**Point defects in crystals that contain zirconium: maximum shift of a host atom, defect formation energy and outward shift of the neighbours**

Calculations with PET-OMAD-S, run in UPET 0.3.1, provide the maximum shift of a host atom, defect formation energy and outward shift of the neighbours of the 9 point defects in crystals that contain zirconium listed below.

| crystal | crystal structure | defect | max. shift of a host atom (Å) | defect formation energy (eV) | mean outward shift of neighbours (Å) |
|---|---|---|---|---|---|
| ZrHf4NbN6 | P3m1 | Hf vacancy (site 4 of 4), cell of 35 atoms | 0.20 | 2.529 | 0.102 |
| ZrTiN2 | R-3m | N vacancy, cell of 27 atoms | 0.10 | 2.930 | 0.077 |
| Zr3CN2 | I4/mmm | Zr vacancy (next to 4 C and 2 N), cell of 29 atoms | 0.10 | 6.127 | 0.074 |
| Zr3Hf2N5 | C2/m | Zr vacancy (site 1 of 2), cell of 29 atoms | 0.09 | 2.933 | 0.069 |
| ZrHfWMo3 | R3m | W-on-Mo antisite, cell of 24 atoms | 0.01 | −0.005 | 0.003 |
| ZrCuSiP | P4/nmm | P-on-Si antisite, cell of 32 atoms | 0.03 | −0.477 | −0.001 |
| ZrHfN | Pmn2_1 | Hf-on-Zr antisite, cell of 24 atoms | 0.03 | 0.049 | −0.027 |
| ZrOs | CsCl type | Os vacancy, cell of 31 atoms | 0.04 | 0.555 | −0.038 |
| ZrPtGe2 | Pmn2_1 | Pt vacancy, cell of 31 atoms | 0.24 | 1.710 | −0.136 |

A higher defect formation energy is usually accompanied by a larger maximum shift of a host atom in this table. An exception is the Zr vacancy in Zr3Hf2N5 compared with the Pt vacancy in ZrPtGe2. Its defect formation energy is higher: 2.933 eV versus 1.710 eV. Its maximum shift of a host atom is smaller: 0.09 Å versus 0.24 Å. Among the crystals in the table, the Pt vacancy in ZrPtGe2 has the largest maximum shift of a host atom, at 0.24 Å, while the W-on-Mo antisite in ZrHfWMo3 has the smallest, at 0.01 Å. Each defect is taken to be neutral, and its energy is for atoms exchanged with the pure elements.